The table below lists the maximum atomic orbital moment and maximum atomic spin moment of 8 point defects in crystals that contain silicon, all calculated with r2SCAN+SOC in VASP. Structure relaxation was done separately, with r2SCAN, ahead of the calculations reported here.

```json
[
  {"crystal": "Fe11Si5", "crystal structure": "Pm-3m", "defect": "20% Sb", "max. orbital moment of an atom (μB)": 0.047, "max. spin moment of an atom (μB)": 2.8},
  {"crystal": "SiC", "crystal structure": "P6_3mc", "defect": "Re-doped, cell of 32 atoms", "max. orbital moment of an atom (μB)": 0.011, "max. spin moment of an atom (μB)": 0.8},
  {"crystal": "Mg2SiO4", "crystal structure": "Cmc2_1", "defect": "B-doped, cell of 42 atoms", "max. orbital moment of an atom (μB)": 0.002, "max. spin moment of an atom (μB)": 0.5},
  {"crystal": "SiS2", "crystal structure": "I-42d", "defect": "Ni-doped, cell of 24 atoms", "max. orbital moment of an atom (μB)": 0.034, "max. spin moment of an atom (μB)": 1.0},
  {"crystal": "WSi2", "crystal structure": "I4/mmm", "defect": "Fe-doped, cell of 27 atoms", "max. orbital moment of an atom (μB)": 0.033, "max. spin moment of an atom (μB)": 1.9},
  {"crystal": "MgSiN2", "crystal structure": "Pna2_1", "defect": "V-doped, cell of 32 atoms", "max. orbital moment of an atom (μB)": 0.014, "max. spin moment of an atom (μB)": 1.0},
  {"crystal": "SiO2", "crystal structure": "I-42d", "defect": "25% Li", "max. orbital moment of an atom (μB)": 0.003, "max. spin moment of an atom (μB)": 0.6},
  {"crystal": "CoSi", "crystal structure": "CsCl type", "defect": "12.5% Zn", "max. orbital moment of an atom (μB)": 0.016, "max. spin moment of an atom (μB)": 0.8}
]
```

For maximum atomic orbital moment, the extremes are Fe11Si5 with 20% Sb (0.047 μB), with the largest value, and B-doped Mg2SiO4 (0.002 μB), with the smallest value. There is a general tendency for the maximum atomic orbital moment to be larger in crystals whose maximum atomic spin moment is larger. Counterexample: Fe-doped WSi2, maximum atomic spin moment 1.9 μB, maximum atomic orbital moment 0.033 μB, against Ni-doped SiS2, maximum atomic spin moment 1.0 μB, maximum atomic orbital moment 0.034 μB. The maximum atomic spin moment is larger for Fe-doped WSi2, the maximum atomic orbital moment smaller.